The table holds calculated lattice parameter a and density for 17 crystals of the ReO3 type. The method was PBE, and the program was VASP 6.6.1. Note the mean atomic mass column. It is taken from the formula, not from the calculations.

```
crystal  a (Å)  mean atomic mass (u)  density (g/cm³)
B3N       3.24                    12              2.3
Cu3C      3.84                    51              5.9
AlC3      3.93                    16              1.7
TiC3      4.05                    21              2.1
TaC3      4.19                    54              4.8
Ta3N      4.20                   139             12.5
FeSi3     4.31                    35              2.9
Ga3C      4.38                    55              4.4
LiS3      4.41                    26              2.0
AlP3      4.65                    30              2.0
Bi3O      4.97                   161              8.7
SbS3      5.07                    54              2.8
HfAs3     5.16                   101              4.9
TeSe3     5.38                    91              3.9
CdTe3     5.69                   124              4.5
Rb3N      5.93                    68              2.2
Cs3N      6.20                   103              2.9
```

Cs3N has the largest lattice parameter a in the table, 6.20 Å. The smallest lattice parameter a belongs to B3N, with 3.24 Å. The mean atomic mass and the lattice parameter a mostly rise together. A crystal with a higher mean atomic mass usually has a larger lattice parameter a. Ta3N has a higher mean atomic mass than SbS3 (139 u against 54 u). Yet its lattice parameter a is smaller: 4.20 Å against 5.07 Å. Another exception is Bi3O compared with Rb3N. Its mean atomic mass is higher: 161 u, while Rb3N has 68 u. Still, its lattice parameter a of 4.97 Å is smaller than the 5.93 Å of Rb3N. The mean lattice parameter a is 4.08 Å for the 5 crystals that contain carbon. For the others it is 4.93 Å.